### Crystals of space group P-43m: longitudinal speed of sound, Poisson's ratio, volume per atom and shear modulus

Listed here are longitudinal speed of sound, Poisson's ratio, volume per atom and shear modulus for 12 crystals of space group P-43m. They were obtained from calculations with UPET at the PET-MAD-S 1.6 level.

```
crystal      longitudinal speed of sound (km/s)  Poisson's ratio  volume per atom (Å³)  shear modulus (GPa)
GaIn3Sb4                                  3.598           0.2868                  33.4                   22
Cd4TeSe3                                  3.379           0.3544                  30.4                   14
GaIn3As4                                  4.158           0.2846                  27.0                   29
Na5Ag3Se4                                 3.619           0.2978                  23.7                   17
MgZn3Se4                                  4.412           0.3030                  23.6                   26
Si3Ge5                                    5.626           0.2511                  21.8                   45
Zn4SeS3                                   5.085           0.2991                  20.4                   33
Mg4Cu3AuSn4                               4.320           0.2567                  20.4                   40
Ga4As3N                                   5.074           0.2663                  19.4                   45
Mg4HfN4                                   7.172           0.2392                  12.9                   83
LiZnN                                     6.642           0.2107                  10.0                   77
MgBe7C4                                  11.891           0.1821                   7.5                  136
```

At the upper end of the longitudinal speed of sound range is MgBe7C4 with 11.891 km/s. At the lower end is Cd4TeSe3 with 3.379 km/s. In general, the longitudinal speed of sound is higher where the shear modulus is higher. The relation is a tendency, not a rule. GaIn3Sb4 and Na5Ag3Se4 do not follow this tendency. GaIn3Sb4 has the higher shear modulus (22 GPa against 17 GPa), but its longitudinal speed of sound (3.598 km/s) is lower than that of Na5Ag3Se4 (3.619 km/s). The mean longitudinal speed of sound is 6.949 km/s over the 4 crystals that contain magnesium and 4.648 km/s over all other entries.